## The mean nearest-neighbour distance, Fermi velocity and formation energy of crystals that contain tin

In this section we turn to 11 crystals that contain tin, whose mean nearest-neighbour distance, Fermi velocity and formation energy were calculated with optB86b-vdW using VASP and are set out in the table below.

| crystal | structure | mean nearest-neighbour distance (Å) | mean Fermi velocity (×10⁵ m/s) | formation energy (eV/atom) |
|---|---|---|---|---|
| NiPtSn2 | P-3m1 | 2.6356 | 8.18 | -0.47 |
| CuPtSn2 | P-3m1 | 2.6836 | 9.07 | -0.35 |
| AgPtSn2 | P-3m1 | 2.7650 | 8.72 | -0.31 |
| CuPdSn2 | P-3m1 | 2.6899 | 10.04 | -0.30 |
| NiSn | NiAs type | 2.5725 | 6.76 | -0.29 |
| ZnNiSn2 | P-3m1 | 2.5781 | 8.73 | -0.18 |
| SnAs | zinc blende | 2.7731 | 4.58 | 0.15 |
| Si2Sn | I4/mmm | 2.6864 | 11.87 | 0.36 |
| Si2Sn | P6/mmm | 2.6635 | 10.47 | 0.41 |
| ZnSnN2 | P-6m2 | 1.9995 | 2.75 | 0.64 |
| Si2Sn | antifluorite | 2.8394 | 10.52 | 0.74 |

In this table the Fermi velocity does not follow the formation energy in any evident manner. Among the 3 crystals that contain silicon, the formation energy is 0.50 eV/atom on average, while the remaining crystals give a mean of -0.14 eV/atom. The highest formation energy in the table belongs to Si2Sn (antifluorite) and the lowest to NiPtSn2, the two values being 0.74 eV/atom and -0.47 eV/atom.